### Mean nearest-neighbour distance, effective electron mass and minimum direct gap for a set of crystals that contain lanthanum

The following table contains calculated values of the mean nearest-neighbour distance, effective electron mass and minimum direct gap for 13 crystals that contain lanthanum. The calculations were carried out in VASP with r2SCAN.

```json
[
  {"crystal": "La2ZrS2N2 (P-6m2)", "mean nearest-neighbour distance (Å)": 2.5096, "electron mass (mₑ)": 0.39, "minimum direct gap (eV)": 0.64},
  {"crystal": "La2BeSb2S (P-6m2)", "mean nearest-neighbour distance (Å)": 2.7093, "electron mass (mₑ)": 0.57, "minimum direct gap (eV)": 0.76},
  {"crystal": "Li3LaBiP (P3m1)", "mean nearest-neighbour distance (Å)": 2.7366, "electron mass (mₑ)": 0.42, "minimum direct gap (eV)": 1.21},
  {"crystal": "Li3LaAsP (P3m1)", "mean nearest-neighbour distance (Å)": 2.6677, "electron mass (mₑ)": 0.34, "minimum direct gap (eV)": 1.23},
  {"crystal": "La2ZnNiO6 (R-3)", "mean nearest-neighbour distance (Å)": 2.0085, "electron mass (mₑ)": 1.29, "minimum direct gap (eV)": 1.44},
  {"crystal": "La2CdNiO6 (R-3)", "mean nearest-neighbour distance (Å)": 2.0221, "electron mass (mₑ)": 2.20, "minimum direct gap (eV)": 1.65},
  {"crystal": "LaInAu2O4 (C2/m)", "mean nearest-neighbour distance (Å)": 2.0810, "electron mass (mₑ)": 0.45, "minimum direct gap (eV)": 1.83},
  {"crystal": "LaTiAlGeO6 (F-43m)", "mean nearest-neighbour distance (Å)": 2.0468, "electron mass (mₑ)": 0.44, "minimum direct gap (eV)": 3.05},
  {"crystal": "NaLaSn2O6 (P4/mmm)", "mean nearest-neighbour distance (Å)": 2.1746, "electron mass (mₑ)": 0.25, "minimum direct gap (eV)": 3.07},
  {"crystal": "NaLaZrHfO6 (F-43m)", "mean nearest-neighbour distance (Å)": 2.2121, "electron mass (mₑ)": 2.85, "minimum direct gap (eV)": 3.26},
  {"crystal": "Ba2LaNbO6 (C2/m)", "mean nearest-neighbour distance (Å)": 2.1806, "electron mass (mₑ)": 0.81, "minimum direct gap (eV)": 3.70},
  {"crystal": "NaLaSi2O6 (P4/mmm)", "mean nearest-neighbour distance (Å)": 1.9341, "electron mass (mₑ)": 0.37, "minimum direct gap (eV)": 4.81},
  {"crystal": "LaY5Al2O12 (Cm)", "mean nearest-neighbour distance (Å)": 1.9946, "electron mass (mₑ)": 0.57, "minimum direct gap (eV)": 5.17}
]
```

The values of the mean nearest-neighbour distance and of the effective electron mass show no evident relation to each other in this table. Of the crystals listed, NaLaZrHfO6 has the largest effective electron mass, at 2.85 mₑ, and NaLaSn2O6 the smallest, at 0.25 mₑ.